**Crystals that contain gallium: maximum zone-centre phonon frequency without LO shift and minimum optical phonon frequency**

Here we look at 10 crystals that contain gallium. For each of them the table gives the maximum zone-centre phonon frequency without LO shift and minimum optical phonon frequency, calculated with PET-OMat-S in UPET.

```
crystal                max. phonon at Γ, no LO shift (cm⁻¹)  min. optical phonon at Γ (cm⁻¹)
YAl2GaN4 (P-42m)                                      686.8                            162.3
AlGaAu (half-Heusler)                                 207.5                            144.9
MnGa2O4 (spinel)                                      661.6                            126.8
Al4Ga4AsN7 (Pm)                                       754.8                             86.5
LaScCrGa6 (F-43m)                                     261.6                             77.9
NbMnGa2 (Pmn2_1)                                      252.2                             73.5
ThGa2 (P6/mmm)                                        256.1                             56.9
Ga3Ag2 (P-3m1)                                        164.7                             47.2
Ga5Sb4N (Imm2)                                        526.6                            −93.9
GaCdGeH (P3m1)                                       1296.8                           −154.1
```

For these crystals the minimum optical phonon frequency does not follow the maximum zone-centre phonon frequency without LO shift in any clear way. Among the crystals, 3 contain aluminium. Their mean minimum optical phonon frequency is 131.2 cm⁻¹, against 19.2 cm⁻¹ for the other crystals. Of all the crystals listed, YAl2GaN4 has the highest minimum optical phonon frequency, at 162.3 cm⁻¹. The lowest minimum optical phonon frequency belongs to GaCdGeH, at −154.1 cm⁻¹. When reading the phonon frequencies in the table, keep in mind that a negative number marks an imaginary frequency. A structure with an imaginary frequency is not stable in that form. Not every crystal in this list has necessarily been made, and calculations like these cannot show whether it can be. Some exist only on paper.